Calculated effective hole mass and minimum direct gap for crystals of space group I-4m2

For 6 crystals of space group I-4m2, the table gives the effective hole mass and minimum direct gap calculated with LDA in Quantum ESPRESSO 7.5. Before these calculations, all structures were relaxed with PBE.

\begin{tabular}{lrr}
\hline
crystal & hole mass (mₑ) & minimum direct gap (eV) \\
\hline
ZrHfGe2O8 & 2.337 & 4.0 \\
HfSi2SnO8 & 2.341 & 2.5 \\
Al3As2P & 0.248 & 1.7 \\
HfSi2GeO8 & 2.083 & 1.2 \\
AlGa2As2P & 0.134 & 0.9 \\
Pb5Te2S3 & 0.548 & 0.5 \\
\hline
\end{tabular}

Of all entries, ZrHfGe2O8 has the largest minimum direct gap, at 4.0 eV, and Pb5Te2S3 the smallest, at 0.5 eV. Crystals with a larger minimum direct gap mostly have a larger effective hole mass as well. Against the tendency, ZrHfGe2O8 has a larger minimum direct gap than HfSi2SnO8 (4.0 eV against 2.5 eV) and still an effective hole mass that is smaller, 2.337 mₑ against 2.341 mₑ. Minimum direct gap averages 2.6 eV among the 3 crystals that contain oxygen and 1.0 eV among the others.